The values of band gaps shown here for 9 crystals that contain nitrogen come from WC calculations carried out in ABINIT 10.8.3. The crystal structures were relaxed beforehand with PBEsol. The mean atomic mass is not a calculated result. It follows directly from the chemical formula.

| crystal | mean atomic mass (u) | band gap (eV) |
|---|---|---|
| Si2N2O (Cmc2_1) | 20 | 5.0 |
| GaAlN2 (P3m1) | 31 | 2.8 |
| ZrSi5N8 (R-3m) | 25 | 1.5 |
| YSc2InN4 (P2/m) | 44 | 0.7 |
| ScAlN2 (R-3m) | 25 | 0.7 |
| LiZnN (half-Heusler) | 29 | 0.7 |
| YSc2AlN4 (P2/m) | 33 | 0.2 |
| CrMoCN (P3m1) | 43 | 0.0 |
| YZr2InN4 (Cmmm) | 55 | 0.0 |

A higher mean atomic mass tends to go with a smaller band gap, although not in every case. Comparing GaAlN2 and ScAlN2 shows an exception. The mean atomic mass is higher for GaAlN2 (31 u) than for ScAlN2 (25 u). The band gap, however, is larger for GaAlN2 (2.8 eV) than for ScAlN2 (0.7 eV). Of the crystals in the table, 3 contain yttrium. Their mean band gap is 0.3 eV, while that of the others is 1.8 eV.